Maximum shift of a host atom, defect formation energy and outward shift of the neighbours for a set of point defects in crystals that contain oxygen

The following table gives the calculated maximum shift of a host atom, defect formation energy and outward shift of the neighbours for each of 17 point defects in crystals that contain oxygen. All values were obtained with MACE-MPA-0+D3(BJ) in MACE 0.3.16.

| crystal | crystal structure | defect | max. shift of a host atom (Å) | defect formation energy (eV) | mean outward shift of neighbours (Å) |
|---|---|---|---|---|---|
| Mg3Zn5O8 | Cm | O vacancy (site 4 of 6), cell of 31 atoms | 0.297 | 4.417 | -0.271 |
| LiNbGeO5 | Pnma | O vacancy (site 1 of 4), cell of 31 atoms | 0.463 | 3.785 | -0.445 |
| LiTa2AgO6 | R3 | Ta vacancy (site 1 of 2), cell of 39 atoms | 0.890 | 13.152 | 0.158 |
| ZrTiO4 | I-4m2 | Ti-on-Zr antisite, +1.6% biaxial strain in the (001) plane, cell of 30 atoms | 0.126 | 0.938 | -0.113 |
| ZrHfTi2O8 | P2 | O vacancy (site 1 of 4), cell of 23 atoms | 0.244 | 5.655 | 0.135 |
| Sc4SnO8 | C2/m | O vacancy (next to 2 Sc and 1 Sn), cell of 25 atoms | 0.335 | 4.950 | -0.023 |
| Y2SiGeO7 | Cm | Y vacancy, cell of 32 atoms | 0.795 | 14.493 | 0.381 |
| Zr2HfTiO8 | I-42m | Zr vacancy, cell of 23 atoms | 0.363 | 15.860 | 0.175 |
| YNbO4 | C2/c | Y vacancy, cell of 23 atoms | 0.402 | 14.724 | 0.180 |
| Zr3HfO8 | P-42m | O vacancy (next to 1 Hf and 1 Zr), cell of 23 atoms | 0.217 | 6.038 | 0.043 |
| SrTiO3 | cubic perovskite | O vacancy, cell of 39 atoms | 0.115 | 5.130 | 0.090 |
| Sr2HfO4 | P4_2/ncm | O vacancy (site 3 of 3), cell of 27 atoms | 0.100 | 6.997 | -0.017 |
| Sc2AlInO6 | R3 | Sc vacancy (site 1 of 2), cell of 39 atoms | 0.315 | 12.637 | 0.145 |
| ZrO2 | P4_2/nmc | Zr vacancy, cell of 23 atoms | 0.542 | 5.170 | 0.329 |
| SiSn3O8 | R-3 | O vacancy (next to 3 Sn), cell of 23 atoms | 0.356 | 3.524 | -0.054 |
| Hf3TiO8 | I-42m | O vacancy (3-fold site), cell of 23 atoms | 0.292 | 5.359 | 0.143 |
| MgZn4O5 | R-3m | Mg vacancy, cell of 39 atoms | 0.129 | 5.974 | 0.124 |

The highest defect formation energy in the table belongs to the Zr vacancy in Zr2HfTiO8 (15.860 eV), the lowest to the Ti-on-Zr antisite in ZrTiO4 (0.938 eV). On the whole, crystals with a larger outward shift of the neighbours also have a higher defect formation energy. Consider, as a counterexample, the Zr vacancy in ZrO2 and the O vacancy in Sr2HfO4. The outward shift of the neighbours is 0.329 Å for the Zr vacancy in ZrO2 and -0.017 Å for the O vacancy in Sr2HfO4, whereas the defect formation energy is 5.170 eV and 6.997 eV, so the defect formation energy of the Zr vacancy in ZrO2 is lower despite its larger outward shift of the neighbours. The outward shift of the neighbours hardly distinguishes the Sc vacancy in Sc2AlInO6 (0.145 Å) from the O vacancy in Hf3TiO8 (0.143 Å). The defect formation energy, however, does: 12.637 eV for the Sc vacancy in Sc2AlInO6, 5.359 eV for the O vacancy in Hf3TiO8. Here the defects are neutral, and the atoms added or removed are exchanged with the pure elements.